Films with (100) faces: minimum direct gap, mean nearest-neighbour distance and ionisation energy

This log entry collects the minimum direct gap, mean nearest-neighbour distance and ionisation energy of 18 films with (100) faces, calculated at the LDA level in CP2K 2026.2.

```json
[
  {"crystal": "KLaTi2O6(100)", "crystal structure": "I-42m", "film": "5.5 Å", "minimum direct gap (eV)": 3.15, "mean nearest-neighbour distance (Å)": 1.95, "ionisation energy (eV)": 5.414},
  {"crystal": "Al2O3(100)", "crystal structure": "C2/m", "film": "11.6 Å", "minimum direct gap (eV)": 4.72, "mean nearest-neighbour distance (Å)": 1.77, "ionisation energy (eV)": 7.156},
  {"crystal": "GaInSeS(100)", "crystal structure": "Pmn2_1", "film": "5.8 Å", "minimum direct gap (eV)": 0.60, "mean nearest-neighbour distance (Å)": 2.36, "ionisation energy (eV)": 5.449},
  {"crystal": "SiO2(100)", "crystal structure": "rutile", "film": "8.5 Å", "minimum direct gap (eV)": 4.91, "mean nearest-neighbour distance (Å)": 1.72, "ionisation energy (eV)": 9.127},
  {"crystal": "BiPO4(100)", "crystal structure": "Cmcm", "film": "10.5 Å", "minimum direct gap (eV)": 3.10, "mean nearest-neighbour distance (Å)": 1.68, "ionisation energy (eV)": 7.708},
  {"crystal": "Sn2SeS(100)", "crystal structure": "Pmn2_1", "film": "8.2 Å", "minimum direct gap (eV)": 0.89, "mean nearest-neighbour distance (Å)": 2.59, "ionisation energy (eV)": 5.250},
  {"crystal": "Si3S2O4(100)", "crystal structure": "–", "film": "8 Å, S at the surface", "minimum direct gap (eV)": 4.79, "mean nearest-neighbour distance (Å)": 1.72, "ionisation energy (eV)": 6.728},
  {"crystal": "Sc2GeTe4(100)", "crystal structure": "I-4m2", "film": "5.8 Å", "minimum direct gap (eV)": 1.10, "mean nearest-neighbour distance (Å)": 2.74, "ionisation energy (eV)": 5.149},
  {"crystal": "Bi2SO2(100)", "crystal structure": "I4/mmm", "film": "3.8 Å", "minimum direct gap (eV)": 1.43, "mean nearest-neighbour distance (Å)": 2.25, "ionisation energy (eV)": 5.246},
  {"crystal": "BSbO4(100)", "crystal structure": "I-4", "film": "4.8 Å", "minimum direct gap (eV)": 3.31, "mean nearest-neighbour distance (Å)": 1.50, "ionisation energy (eV)": 6.432},
  {"crystal": "GePbTe2(100)", "crystal structure": "–", "film": "12 Å, Pb at the surface", "minimum direct gap (eV)": 0.67, "mean nearest-neighbour distance (Å)": 2.88, "ionisation energy (eV)": 4.210},
  {"crystal": "ZnCd4Se2S3(100)", "crystal structure": "Imm2", "film": "4.1 Å", "minimum direct gap (eV)": 2.15, "mean nearest-neighbour distance (Å)": 2.39, "ionisation energy (eV)": 6.028},
  {"crystal": "HgSO4(100)", "crystal structure": "Pmn2_1", "film": "9.8 Å", "minimum direct gap (eV)": 1.81, "mean nearest-neighbour distance (Å)": 1.61, "ionisation energy (eV)": 7.764},
  {"crystal": "Sc2AlN3(100)", "crystal structure": "C2/m", "film": "9.2 Å", "minimum direct gap (eV)": 1.09, "mean nearest-neighbour distance (Å)": 2.03, "ionisation energy (eV)": 4.340},
  {"crystal": "Sc2GeTe3Se(100)", "crystal structure": "Imm2", "film": "8.6 Å", "minimum direct gap (eV)": 0.47, "mean nearest-neighbour distance (Å)": 2.66, "ionisation energy (eV)": 4.816},
  {"crystal": "MgGe3SnO8(100)", "crystal structure": "–", "film": "10 Å, Sn at the surface", "minimum direct gap (eV)": 3.43, "mean nearest-neighbour distance (Å)": 1.89, "ionisation energy (eV)": 6.387},
  {"crystal": "ZrO2(100)", "crystal structure": "P4_2/nmc", "film": "7.2 Å", "minimum direct gap (eV)": 3.39, "mean nearest-neighbour distance (Å)": 2.00, "ionisation energy (eV)": 6.165},
  {"crystal": "GeSnTe2(100)", "crystal structure": "–", "film": "12 Å, Sn at the surface", "minimum direct gap (eV)": 0.37, "mean nearest-neighbour distance (Å)": 2.85, "ionisation energy (eV)": 4.088}
]
```

The largest minimum direct gap in the table belongs to SiO2(100) (4.91 eV), the smallest minimum direct gap to GeSnTe2(100) (0.37 eV). Sorting by ionisation energy roughly sorts by minimum direct gap as well, with a higher ionisation energy usually meaning a larger minimum direct gap.

Not every pair follows the tendency. The ionisation energy of HgSO4(100) is higher than that of MgGe3SnO8(100) (7.764 eV versus 6.387 eV), while its minimum direct gap of 1.81 eV is smaller than the 3.43 eV of MgGe3SnO8(100). A pair worth recording: KLaTi2O6(100) and GaInSeS(100), nearly matched in ionisation energy (5.414 eV, 5.449 eV) but clearly apart in minimum direct gap (3.15 eV, 0.60 eV). The 10 crystals that contain oxygen have a mean minimum direct gap of 3.40 eV, against 0.92 eV for the rest.